I computed formation energies for 9 crystals that contain silicon with PBE, using Quantum ESPRESSO. The results are in the table. Unlike the other columns, the mean atomic mass needs no calculation. The formula gives it.

\begin{tabular}{lrrr}
\hline
crystal & structure & mean atomic mass (u) & formation energy (eV/atom) \\
\hline
PdW3Si3Ge2 & Fmm2 & 98.61 & 0.03 \\
Ir2SiGe & P2\_1 & 121.29 & -0.34 \\
LaNi2Si2 & I4/mmm & 62.49 & -0.77 \\
RhSi & P2\_1/c & 65.50 & -0.81 \\
Si3PbO8 & Cmmm & 34.95 & -1.97 \\
SiGeO4 & P2\_12\_12 & 27.45 & -2.02 \\
Si2SnO6 & C222 & 30.10 & -2.27 \\
NaAlSiO4 & P6\_3 & 20.29 & -2.71 \\
ZrNbSi2O8 & P1 & 30.69 & -2.72 \\
\hline
\end{tabular}

- The formation energy is highest for PdW3Si3Ge2, with 0.03 eV/atom, and lowest for ZrNbSi2O8, with -2.72 eV/atom.
- Crystals with a higher mean atomic mass mostly have a higher formation energy too.
- One exception: ZrNbSi2O8 has a higher mean atomic mass than SiGeO4, 30.69 u against 27.45 u, but its formation energy is lower, -2.72 eV/atom against -2.02 eV/atom.
- The 5 crystals that contain oxygen have a mean formation energy of -2.34 eV/atom. The others average -0.47 eV/atom.